We calculated the maximum zone-centre phonon frequency without LO shift, elastic constant C44 and transverse speed of sound of 8 crystals of space group R-3m with r2SCAN, using the unnamed plane-wave code, and collected the results in the table.

```
crystal   max. phonon at Γ, no LO shift (cm⁻¹)  C44 (GPa)  transverse speed of sound (km/s)
ZrW3C4                                     674      238.5                              3.77
HfNbSi2                                    377      104.7                              2.84
Ir3Sn2S2                                   440       62.5                              2.41
SnN3                                      1019       59.2                              3.00
ZrSn3S8                                    332       23.5                              2.58
KInSe2                                     191       22.2                              2.14
InCuO2                                     672       18.9                              2.49
LiBiTe2                                    187       16.6                              1.70
```

Among these crystals, LiBiTe2 has the lowest elastic constant C44 (16.6 GPa) and ZrW3C4 the highest (238.5 GPa). There is a clear tendency in the table. Crystals whose transverse speed of sound is higher usually have an elastic constant C44 that is higher. One pair that goes against it is ZrSn3S8 (transverse speed of sound 2.58 km/s, elastic constant C44 23.5 GPa) and Ir3Sn2S2 (transverse speed of sound 2.41 km/s, elastic constant C44 62.5 GPa). ZrSn3S8 has the higher transverse speed of sound, yet its elastic constant C44 is lower.